Crystals of space group P-62m compared by band gaps

The table below gives the band gaps of 7 crystals of space group P-62m, calculated with LDA in Quantum ESPRESSO. The crystal structures were relaxed beforehand with a different method, rev-vdW-DF2. The mean atomic mass in the table is not a calculated result. It follows directly from the chemical formula.

```
crystal  band gap (eV)  mean atomic mass (u)
AlB5N6             3.7                 13.76
Al5BN6             2.2                 19.15
B6PN5              1.0                 13.82
AlBN2              2.4                 16.45
AlBAs2             0.0                 46.91
BSbN2              0.0                 40.15
AlBP2              0.0                 24.93
```

Here band gap and mean atomic mass tend to go in opposite directions: where the band gap is larger, the mean atomic mass is mostly lower. The tendency does not hold everywhere. Take Al5BN6 and B6PN5: Al5BN6 has the larger band gap, 2.2 eV against 1.0 eV, but its mean atomic mass of 19.15 u is higher than the 13.82 u of B6PN5.